Below are 11 point defects in crystals that contain sulfur. For each, change in volume per atom and distance to the site's neighbours were computed with r2SCAN+rVV10 in the unnamed code.

```
crystal,crystal structure,defect,change in volume (%),mean distance to neighbours (Å)
Cd3Hg2S5,R3m,20% Bi,7.0,2.89
Ti4Te3Se3S2,P3m1,6.25% Sb,1.3,2.74
Pt3Se2S4,P-3m1,8.33% Bi,3.7,2.72
ReMo3S8,Pmm2,6.25% Br,1.3,2.64
TiS2,CdI2 type,25% Br,4.6,2.63
PtS,P4_2/m,"Sb-doped, cell of 32 atoms",3.1,2.63
TaS2,P6_3/mmc,"Cl-doped, cell of 24 atoms",0.3,2.59
GeSnSeS,Pm,"Ga-doped, cell of 32 atoms",-0.5,2.47
HfS2,CdI2 type,"Cr-doped, cell of 27 atoms",-3.2,2.45
WS2,P6_3/mmc,"Nb-doped, cell of 24 atoms",0.3,2.44
SnS2,CdI2 type,16.7% Si,-3.2,2.36
```

Where the change in volume per atom is larger, the distance to the site's neighbours is mostly larger too. TiS2 with 25% Br and Ti4Te3Se3S2 with 6.25% Sb go against this. TiS2 with 25% Br has the larger change in volume per atom (4.6 % against 1.3 %) but the smaller distance to the site's neighbours (2.63 Å against 2.74 Å).